Calculated values (PET-MAD-S 1.6, UPET) of the mean nearest-neighbour distance and density are listed for 18 crystals of three elements. Unlike the other columns, the mean atomic mass is not a result of the calculations but of the formula.

| crystal | structure | mean nearest-neighbour distance (Å) | density (g/cm³) | mean atomic mass (u) |
|---|---|---|---|---|
| GeSeS | Cc | 2.28 | 3.877 | 61.2 |
| Ga2AsN | Cm | 2.09 | 5.780 | 57.1 |
| Pd2SiGe | P4/mmm | 2.63 | 8.576 | 78.4 |
| ZrNbN2 | P-3m1 | 2.24 | 7.675 | 53.0 |
| GaIn2N3 | P3m1 | 2.05 | 6.664 | 56.9 |
| VMoC2 | Pmma | 2.13 | 7.162 | 42.7 |
| Sc6AsN5 | P31m | 2.14 | 3.625 | 34.6 |
| ZrTeO | P-4m2 | 2.38 | 5.305 | 78.3 |
| ZrHf3N2 | Amm2 | 2.22 | 11.705 | 109.1 |
| ZrTi3N4 | P4/mmm | 2.10 | 5.854 | 36.4 |
| Hg4Se3S | Cm | 2.63 | 7.699 | 133.9 |
| ZnGeTe2 | R-3m | 2.90 | 6.537 | 98.3 |
| MgZnGa | I-4m2 | 2.59 | 4.207 | 53.1 |
| GaAlAs2 | F-43m | 2.46 | 4.473 | 61.6 |
| CsAlH4 | I-4m2 | 1.87 | 2.289 | 27.3 |
| KGaHg2 | F-43m | 3.24 | 8.112 | 127.5 |
| Li2BrCl | R-3m | 2.63 | 2.883 | 32.3 |
| Mg2NF | P-3m1 | 2.18 | 2.924 | 20.4 |

The mean atomic mass tends to be higher where the density is higher. An exception: the density of ZrNbN2 is higher than that of ZrTeO (7.675 g/cm³ against 5.305 g/cm³), but its mean atomic mass is lower (53.0 u against 78.3 u). ZrTeO has the heavier atoms but is still the less dense of the two. The reason is that its atoms take up more room: 24.5 Å³ per atom against 11.5 Å³ for ZrNbN2. Density is the mean atomic mass divided by the volume per atom, so the larger volume outweighs the heavier atoms. A further counterexample is VMoC2 compared with GaAlAs2. Its density is higher (7.162 g/cm³ against 4.473 g/cm³), and its mean atomic mass is nevertheless lower (42.7 u against 61.6 u). Volume per atom: 22.9 Å³ for GaAlAs2, 9.9 Å³ for VMoC2. Since density equals mean atomic mass over volume per atom, the larger volume of GaAlAs2 makes it less dense than VMoC2 despite its heavier atoms. ZrNbN2 and Hg4Se3S: density 7.675 g/cm³ and 7.699 g/cm³, mean atomic mass 53.0 u and 133.9 u. Almost equal in the one, clearly apart in the other.